Calculated maximum gap near the Fermi level, maximum shift of a host atom, outward shift of the neighbours and defect formation energy of point defects in crystals that contain germanium

For 7 point defects in crystals that contain germanium, the maximum gap near the Fermi level, maximum shift of a host atom, outward shift of the neighbours and defect formation energy were calculated with PBE in GPAW 26.7.0, and the results are collected in the table.

```
crystal   crystal structure                                                                        defect  max. gap near the Fermi level (eV)  max. shift of a host atom (Å)  mean outward shift of neighbours (Å)  defect formation energy (eV)
Si3Ge3N8                P-6                                           Si-on-Ge antisite, cell of 28 atoms                               2.988                           0.10                                 -0.09                          -2.3
Si7Ge                 P-43m                                           Si-on-Ge antisite, cell of 32 atoms                               0.505                           0.04                                 -0.04                          -0.1
SiGe                   Imm2  Ge-on-Si antisite, −1.2% biaxial strain in the (110) plane, cell of 32 atoms                               0.445                           0.04                                  0.04                          -0.1
Si7Ge3                   Cm                             Ge-on-Si antisite (site 7 of 7), cell of 30 atoms                               0.639                           0.04                                  0.04                           0.0
Si3Ge2C5               P3m1                              C-on-Ge antisite (site 1 of 2), cell of 40 atoms                               1.615                           0.29                                 -0.27                           2.4
Ge3N4                  P31c                                     N vacancy (site 4 of 4), cell of 27 atoms                               1.293                           0.09                                 -0.09                           2.5
Si4GeC5                  Cm                              Ge-on-C antisite (site 5 of 5), cell of 30 atoms                               0.856                           0.28                                  0.28                           4.1
```

The outward shift of the neighbours ranges from -0.27 Å for the C-on-Ge antisite in Si3Ge2C5 to 0.28 Å for the Ge-on-C antisite in Si4GeC5. As a rule, a larger outward shift of the neighbours goes with a smaller maximum gap near the Fermi level, though the pattern is not strict. One counterexample is the Ge-on-C antisite in Si4GeC5, whose outward shift of the neighbours of 0.28 Å is larger than that of the Si-on-Ge antisite in Si7Ge (-0.04 Å), although its maximum gap near the Fermi level, 0.856 eV, is larger than the 0.505 eV of the Si-on-Ge antisite in Si7Ge. The defects are neutral, and their energies are for atoms exchanged with the pure elements.